## Formation energies of crystals that contain copper

The table below lists the formation energies of 7 crystals that contain copper, calculated with r2SCAN in GPAW 26.7.0. The mean atomic mass is not a result of the calculations. It follows directly from the chemical formula.

```
crystal	structure	mean atomic mass (u)	formation energy (eV/atom)
Al3CuRu	I4mm	49.1	-0.4697
Li2LaYCu4P4	P-3m1	51.6	-0.9134
AlCuTe2	Pmn2_1	86.4	-0.3705
In5CuAgSn	P4mm	108.0	0.0549
In2CuSn3	P6_3/mmc	108.2	0.0776
Cu2HgSiTe4	Aem2	108.3	-0.1415
CuAg2Au3Sn2	Pn-3m	138.5	0.0307
```

Crystals with a higher formation energy tend to have a higher mean atomic mass as well, although the trend is not perfect. The trend does not hold everywhere. Compare In5CuAgSn and Cu2HgSiTe4, with a formation energy of 0.0549 eV/atom and -0.1415 eV/atom respectively. Although In5CuAgSn has the higher formation energy, its mean atomic mass of 108.0 u is lower than the 108.3 u found for Cu2HgSiTe4. The 3 crystals that contain tin have a mean formation energy of 0.0544 eV/atom, compared with -0.4738 eV/atom for the others. In2CuSn3 has the highest formation energy in the table, at 0.0776 eV/atom, whereas the lowest formation energy belongs to Li2LaYCu4P4, at -0.9134 eV/atom.